Values of maximum shift of a host atom and defect formation energy are given for 7 point defects in crystals that contain chlorine. They were obtained from PET-OMAD-S calculations run in UPET.

| crystal | crystal structure | defect | max. shift of a host atom (Å) | defect formation energy (eV) |
|---|---|---|---|---|
| YZrCl2 | – | Y-on-Zr antisite, sheet, cell of 36 atoms | 0.20 | -0.42 |
| Cu4I3Cl | P-43m | Cu vacancy, cell of 31 atoms | 0.18 | -0.62 |
| KCdCl3 | cubic perovskite | Cl vacancy, cell of 39 atoms | 0.41 | 2.00 |
| LiAuAsCl | Pmmn | Au-on-Cl antisite, cell of 32 atoms | 0.68 | 3.03 |
| Ca2SnPCl3 | P4/mmm | Cl vacancy (next to 2 Ca and 2 Sn), cell of 27 atoms | 0.76 | 3.07 |
| CuRh2N2Cl2 | R3m | Rh-on-Cu antisite (3-fold site), cell of 28 atoms | 0.17 | 0.31 |
| Cs2HgGeCl6 | Amm2 | Cs vacancy, cell of 29 atoms | 0.29 | 4.01 |

The maximum shift of a host atom ranges from 0.17 Å for the Rh-on-Cu antisite in CuRh2N2Cl2 to 0.76 Å for the Cl vacancy in Ca2SnPCl3. Crystals with a higher defect formation energy tend to have a larger maximum shift of a host atom. A deviation: the Cs vacancy in Cs2HgGeCl6 has defect formation energy 4.01 eV and maximum shift of a host atom 0.29 Å, while the Au-on-Cl antisite in LiAuAsCl has defect formation energy 3.03 eV and maximum shift of a host atom 0.68 Å. Although the defect formation energy of the Cs vacancy in Cs2HgGeCl6 is higher, its maximum shift of a host atom is smaller.